### Volume per atom, density, Fermi velocity and formation energy of crystals of three elements

The table below lists volume per atom, density, Fermi velocity and formation energy for 6 crystals of three elements. All values are calculated, using r2SCAN in VASP.

| crystal | volume per atom (Å³) | density (g/cm³) | mean Fermi velocity (×10⁵ m/s) | formation energy (eV/atom) |
|---|---|---|---|---|
| CrMoN2 (P-3m1) | 9.1 | 8.0 | 4.470 | -0.49 |
| AlAuO2 (P3m1) | 13.0 | 8.2 | 1.477 | -1.52 |
| AlOs2W (Heusler) | 14.3 | 17.2 | 3.588 | -0.21 |
| TaW2Mo (Pmmm) | 16.3 | 16.4 | 7.721 | -0.11 |
| MgGeAs2 (R-3m) | 19.9 | 5.1 | 6.189 | -0.11 |
| YHf2Nb (Pmm2) | 23.1 | 9.7 | 3.048 | 0.21 |

The highest density in the table belongs to AlOs2W (17.2 g/cm³). The lowest belongs to MgGeAs2 (5.1 g/cm³). Formation energy and density don't seem related here. Neither one tells you much about the other.